Calculated values of formation energy and mean nearest-neighbour distance follow for 12 crystals that contain tellurium. Method: PBEsol. Program: VASP 6.6.1. Mean atomic mass is taken from the formula rather than calculated.

| crystal | mean atomic mass (u) | formation energy (eV/atom) | mean nearest-neighbour distance (Å) |
|---|---|---|---|
| Cs2LiTe3 (Cmcm) | 109.26 | -0.76 | 3.152 |
| BaSnTeO2 (P4/mmm) | 83.13 | -1.15 | 2.519 |
| In2Ag2TeS3 (C2) | 83.64 | -0.36 | 2.528 |
| Zn2TeSe (P2) | 84.33 | -0.38 | 2.521 |
| YAgTe2 (P3m1) | 112.99 | -0.88 | 2.808 |
| Sc4Te3 (R-3m) | 80.37 | -0.93 | 2.877 |
| CoTe2 (CdI2 type) | 104.71 | -0.25 | 2.519 |
| ZnCdHg4Te6 (C2) | 145.48 | -0.16 | 2.709 |
| LiAuTe4 (P2/c) | 119.05 | -0.26 | 2.694 |
| NbAu3Te2S2 (Cmm2) | 125.39 | -0.07 | 2.447 |
| Ga2In2GeTe5 (R3m) | 107.97 | -0.21 | 2.961 |
| In2GeTe4 (I-4m2) | 116.10 | -0.11 | 2.907 |

On the whole, the formation energy is higher where the mean atomic mass is higher. YAgTe2 and In2Ag2TeS3 are an exception. The mean atomic mass of YAgTe2, 112.99 u, exceeds that of In2Ag2TeS3, 83.64 u, yet the formation energy of YAgTe2 is lower: -0.88 eV/atom against -0.36 eV/atom. At the top of the range in formation energy stands NbAu3Te2S2, with -0.07 eV/atom. At the bottom stands BaSnTeO2, with -1.15 eV/atom. The mean atomic mass hardly differs between BaSnTeO2 and In2Ag2TeS3, 83.13 u and 83.64 u. Their formation energy does: -1.15 eV/atom and -0.36 eV/atom.

Whether every one of these crystals can actually be made is not something these calculations reveal. Some are known only on paper.